Calculated Debye temperature and elastic constant C11 of crystals that contain indium

The table lists the Debye temperature and elastic constant C11 of 12 crystals that contain indium. All values were calculated with SevenNet-0 in SevenNet.

| crystal | structure | elastic Debye temperature (K) | C11 (GPa) |
|---|---|---|---|
| AlInO3 | R3c | 558 | 326 |
| AlInO3 | R3 | 540 | 305 |
| GaInO3 | R3c | 439 | 278 |
| LiInSn2O6 | R3 | 417 | 214 |
| InRh | CsCl type | 248 | 186 |
| In3AsO6 | R3 | 275 | 170 |
| In5Ni4Cu | P4/m | 162 | 142 |
| ScAlGaInS6 | R3 | 322 | 120 |
| In2SbP | P4/mmm | 232 | 96 |
| In2AsP | P3m1 | 237 | 87 |
| In5Sb2P3 | I-4m2 | 183 | 63 |
| GaIn3H12 | R-3m | 301 | 41 |

The elastic constant C11 ranges from 41 GPa for GaIn3H12 to 326 GPa for AlInO3 (R3c). As a rule, a higher elastic constant C11 goes with a higher Debye temperature in this table.

Not every pair follows the trend. For In5Ni4Cu, the elastic constant C11 is 142 GPa and the Debye temperature is 162 K. For GaIn3H12, they are 41 GPa and 301 K. So In5Ni4Cu has the higher elastic constant C11 but the lower Debye temperature. Group the crystals by whether they contain oxygen. There are 5 that do, with a mean elastic constant C11 of 259 GPa. The others have a mean elastic constant C11 of 105 GPa.